### Table of density of states near the Fermi level and degree of spin polarisation near the Fermi level for crystals that contain ruthenium

Values of density of states near the Fermi level and degree of spin polarisation near the Fermi level for 16 crystals that contain ruthenium follow. They were calculated with LDA in SIESTA. Mean atomic masses follow from the formulas, not from the calculations.

| crystal | mean atomic mass (u) | DOS within 0.2 eV of the Fermi level (states/eV per atom) | degree of spin polarisation (%) |
|---|---|---|---|
| Ba2TaRuO6 (Fm-3m) | 65.27 | 0.453 | 23.15 |
| AlRuBi2O6 (I4/m) | 64.20 | 0.502 | 61.33 |
| TaAlCoRu (Pmmm) | 91.98 | 0.797 | 14.73 |
| Hf2Ru3N5 (I4/mmm) | 73.02 | 0.732 | 3.25 |
| CoNiRu2 (P3m1) | 79.94 | 1.226 | 12.08 |
| MnAlRu2 (Heusler) | 71.02 | 0.293 | 45.45 |
| Sr2RuSnO6 (C2/m) | 49.10 | 0.477 | 94.32 |
| TiRuO4 (Cmmm) | 35.49 | 0.651 | 38.10 |
| RuBiO3 (cubic perovskite) | 71.61 | 0.812 | 25.31 |
| Co2Ru (Amm2) | 72.98 | 1.354 | 9.14 |
| Co2RhRu (P3m1) | 80.46 | 1.070 | 0.53 |
| Sr2RuSnO6 (I4/m) | 49.10 | 0.490 | 95.76 |
| Co4NiCu2Ru (P2/m) | 65.32 | 1.439 | 34.71 |
| TaCoNiRu (Pmmm) | 99.91 | 1.017 | 1.68 |
| FeRuBi2O6 (R3) | 67.09 | 0.660 | 10.60 |
| RuPbO3 (cubic perovskite) | 71.25 | 0.928 | 3.37 |

The degree of spin polarisation near the Fermi level is highest for Sr2RuSnO6 (I4/m) (95.76 %) and lowest for Co2RhRu (0.53 %). On the whole, the mean atomic mass is lower where the degree of spin polarisation near the Fermi level is higher.

Compared with RuPbO3, TaAlCoRu has the higher degree of spin polarisation near the Fermi level (14.73 % against 3.37 %), yet its mean atomic mass of 91.98 u is higher than the 71.25 u of RuPbO3. MnAlRu2 and Ba2TaRuO6 also depart from the tendency: the degree of spin polarisation near the Fermi level of MnAlRu2 is higher (45.45 % against 23.15 %), but its mean atomic mass is higher (71.02 u against 65.27 u).